### Minimum optical phonon frequency, band gap, Fermi velocity and formation energy across a set of crystals of three elements

Using VASP with PBEsol, the minimum optical phonon frequency, band gap, Fermi velocity and formation energy were calculated for 10 crystals of three elements, and the results are gathered in the table.

\begin{tabular}{lrrrrr}
\hline
crystal & structure & min. optical phonon at Γ (cm⁻¹) & band gap (eV) & mean Fermi velocity (×10⁵ m/s) & formation energy (eV/atom) \\
\hline
CdHgSb & half-Heusler & 76.87 & 0.00 & 8.68 & 0.14 \\
ZrHfN2 & R3m & 113.23 & 0.00 & 6.31 & -1.58 \\
ZnSnBi2 & R3m & 24.40 & 0.00 & 6.17 & 0.11 \\
TiNbC2 & P-6m2 & 284.83 & 0.00 & 5.88 & -0.56 \\
MgNiAs & half-Heusler & 174.96 & 0.00 & 5.80 & -0.43 \\
ZnNiAu2 & P4/mmm & 70.93 & 0.00 & 5.25 & -0.15 \\
TaZn2Ru & Heusler & 114.06 & 0.00 & 5.15 & 0.08 \\
Be2PtRu & P4/mmm & 117.63 & 0.00 & 4.94 & -0.49 \\
HfTiAg & I4mm & 111.17 & 0.00 & 4.03 & -0.09 \\
BaAlGa & P-6m2 & 85.48 & 0.00 & 2.95 & -0.35 \\
\hline
\end{tabular}

In this set the minimum optical phonon frequency and the formation energy pull in opposite directions: where the minimum optical phonon frequency is higher, the formation energy is mostly lower. Still, there are departures from the trend, such as MgNiAs and ZrHfN2. Here MgNiAs has the higher minimum optical phonon frequency, at 174.96 cm⁻¹ against 113.23 cm⁻¹, while its formation energy is higher, at −0.43 eV/atom against −1.58 eV/atom.

A similar case is TaZn2Ru compared with BaAlGa. Although the minimum optical phonon frequency of TaZn2Ru is higher (114.06 cm⁻¹ versus 85.48 cm⁻¹), its formation energy is higher, at 0.08 eV/atom compared with −0.35 eV/atom. Among these crystals, TiNbC2 has the highest minimum optical phonon frequency at 284.83 cm⁻¹, while ZnSnBi2 has the lowest at 24.40 cm⁻¹. Compare ZrHfN2 (minimum optical phonon frequency 113.23 cm⁻¹, formation energy −1.58 eV/atom) with TaZn2Ru (minimum optical phonon frequency 114.06 cm⁻¹, formation energy 0.08 eV/atom): nearly equal in minimum optical phonon frequency, yet clearly apart in formation energy. Splitting the table helps here: the 3 crystals that contain zinc average 69.80 cm⁻¹ in minimum optical phonon frequency, the remaining ones 137.74 cm⁻¹.

With PBEsol, calculated band gaps tend to be smaller than those found by measurement.